### Crystals of space group Pmn2_1: minimum direct gap, effective electron mass and mean nearest-neighbour distance

Each of the 14 crystals of space group Pmn2_1 in the table was calculated with PBEsol in VASP, and the table gives the resulting minimum direct gap, effective electron mass and mean nearest-neighbour distance.

| crystal | minimum direct gap (eV) | electron mass (mₑ) | mean nearest-neighbour distance (Å) |
|---|---|---|---|
| Ba2CdHgSe4 | 0.97 | 0.191 | 2.765 |
| Ba2CdHgTe4 | 0.89 | 0.182 | 2.937 |
| MgGeO2 | 1.17 | 0.642 | 1.837 |
| ZrSiO4 | 2.51 | 0.833 | 1.863 |
| Zn3WN4 | 2.75 | 0.783 | 1.929 |
| InBN2 | 1.11 | 0.317 | 1.700 |
| LiBiTeSe | 1.02 | 0.288 | 2.710 |
| LuTaO4 | 4.51 | 0.996 | 1.929 |
| Ba2CdHgS4 | 1.38 | 0.268 | 2.645 |
| Cu2HgSiS4 | 0.52 | 0.146 | 2.227 |
| SiCN2 | 2.28 | 0.629 | 1.533 |
| AlGaSe3 | 0.54 | 0.177 | 2.372 |
| Ba2CdHgO4 | 0.72 | 0.300 | 2.344 |
| AlGaO3 | 2.50 | 0.391 | 1.742 |

- The largest effective electron mass in the table belongs to LuTaO4 (0.996 mₑ), the smallest to Cu2HgSiS4 (0.146 mₑ).
- As a rule, though not without exceptions, the effective electron mass is larger for crystals whose minimum direct gap is larger.
- The tendency does not hold for Ba2CdHgSe4 and Ba2CdHgO4. Although the minimum direct gap of Ba2CdHgSe4 is larger (0.97 eV compared with 0.72 eV), its effective electron mass of 0.191 mₑ is smaller than the 0.300 mₑ of Ba2CdHgO4.
- Likewise, Ba2CdHgS4 has the larger minimum direct gap when set against InBN2, at 1.38 eV versus 1.11 eV, while its effective electron mass, at 0.268 mₑ, is smaller than the 0.317 mₑ of InBN2.
- Separating the table into crystals that contain mercury and those that do not gives mean effective electron masses of 0.217 mₑ for the 5 in the first group and 0.562 mₑ for the rest.
- In the series Ba2CdHgO4 0.300 mₑ, Ba2CdHgS4 0.268 mₑ, Ba2CdHgSe4 0.191 mₑ, Ba2CdHgTe4 0.182 mₑ, only one element changes, moving down a group of the periodic table, and the effective electron mass falls at each step.